The maximum zone-centre phonon frequency without LO shift, density and shear modulus given below for 13 crystals that contain vanadium were obtained from r2SCAN calculations performed with the unnamed code.

| crystal | max. phonon at Γ, no LO shift (cm⁻¹) | density (g/cm³) | shear modulus (GPa) |
|---|---|---|---|
| V2O5 (Pmmn) | 1054.69 | 3.385 | 35 |
| NbVO4 (Pmn2_1) | 761.63 | 4.733 | 53 |
| TaV3C4 (Pm-3m) | 747.02 | 8.270 | 230 |
| Ta2VN3 (P-62m) | 708.97 | 11.653 | 191 |
| HfVN2 (Pmmn) | 682.15 | 10.608 | 157 |
| TaVWC2 (R3m) | 681.85 | 12.770 | 156 |
| HfVWC2 (R3m) | 675.15 | 12.089 | 157 |
| HfVMoC2 (R3m) | 667.91 | 9.638 | 143 |
| ZrTiVN3 (P3m1) | 591.12 | 6.392 | 168 |
| VWSi4 (P4/mmm) | 440.24 | 7.397 | 183 |
| V2MnCoBi2 (R3m) | 300.44 | 10.158 | 37 |
| VNi2 (Immm) | 279.63 | 8.394 | 95 |
| NbVMo (I4mm) | 258.81 | 8.531 | 23 |

The data do not reveal any clear connection between the shear modulus and the maximum zone-centre phonon frequency without LO shift. The 3 crystals that contain tantalum have a mean shear modulus of 192 GPa, compared with 105 GPa for the remainder.